# Calculated basal-plane product of resistivity and mean free path, electron–phonon coupling constant, density and basal-plane phonon-limited resistivity at 300 K for crystals of space group P-6m2

For each of 8 crystals of space group P-6m2, the table gives the basal-plane product of resistivity and mean free path, electron–phonon coupling constant, density and basal-plane phonon-limited resistivity at 300 K as calculated with PBEsol in the unnamed plane-wave code.

```
crystal  basal-plane product of resistivity and mean free path (×10⁻¹⁶ Ω m²)  electron–phonon coupling λ  density (g/cm³)  basal-plane phonon-limited resistivity at 300 K (μΩ cm)
Pt3Ir                                                                  4.358                         0.9           21.692                                                    20.02
Ru5Mo                                                                  5.401                         0.6           12.191                                                    11.57
InAg2Sb                                                               11.206                         0.5            8.387                                                    13.50
InAu2Sb                                                               11.617                         0.5           11.688                                                    12.65
RhRu5                                                                  4.815                         0.4           12.604                                                     7.68
Ir3Mo                                                                  6.028                         0.4           19.534                                                    11.38
InCu2Sb                                                                9.915                         0.3            8.256                                                     6.24
ZrHfC2                                                                28.199                         0.2            9.799                                                    14.28
```

The basal-plane product of resistivity and mean free path of ZrHfC2 is the largest in the table, at 28.199 ×10⁻¹⁶ Ω m², and that of Pt3Ir the smallest, at 4.358 ×10⁻¹⁶ Ω m². Where the basal-plane product of resistivity and mean free path is larger, the density is mostly lower. InAu2Sb and InCu2Sb run against this: InAu2Sb has the larger basal-plane product of resistivity and mean free path (11.617 ×10⁻¹⁶ Ω m² against 9.915 ×10⁻¹⁶ Ω m²), yet its density is higher, 11.688 g/cm³ against 8.256 g/cm³. With one element replaced by the next one down its group each time, the basal-plane product of resistivity and mean free path rises throughout: InCu2Sb 9.915 ×10⁻¹⁶ Ω m², InAg2Sb 11.206 ×10⁻¹⁶ Ω m², InAu2Sb 11.617 ×10⁻¹⁶ Ω m².